# Data set of crystals that contain oxygen: minimum direct gaps

The minimum direct gaps listed here for 11 crystals that contain oxygen are calculated values. We obtained them with mBJ in VASP 6.6.1. The atomic positions and cell shapes were taken from a prior relaxation with PBEsol. The column with the mean atomic mass was not calculated. It is simply worked out from the chemical formula.

| crystal | structure | minimum direct gap (eV) | mean atomic mass (u) |
|---|---|---|---|
| GaIn3O6 | Pm | 3.1 | 51.02 |
| Mg2AlGa3O8 | R-3m | 5.7 | 29.48 |
| Hf3SiO8 | P2/m | 4.7 | 57.63 |
| Sr2ZrSnO6 | I4/m | 5.3 | 48.12 |
| Cs3AgO | P6_3/mmc | 2.1 | 104.52 |
| Na2TaNbO6 | P4/m | 3.3 | 41.58 |
| HfSiO4 | P2_1/c | 4.9 | 45.10 |
| YNbO4 | C2/c | 4.6 | 40.97 |
| TiSO | P2_13 | 2.3 | 31.98 |
| Hf2GeO6 | C222 | 7.4 | 58.40 |
| HfSi2GeO8 | Imm2 | 4.5 | 36.27 |

The largest minimum direct gap here is that of Hf2GeO6, 7.4 eV, and the smallest is that of Cs3AgO, 2.1 eV. Within this set, there is no clear link between mean atomic mass and minimum direct gap. Of the crystals in the table, 4 contain hafnium. Their minimum direct gap averages 5.4 eV, while the other crystals average 3.8 eV.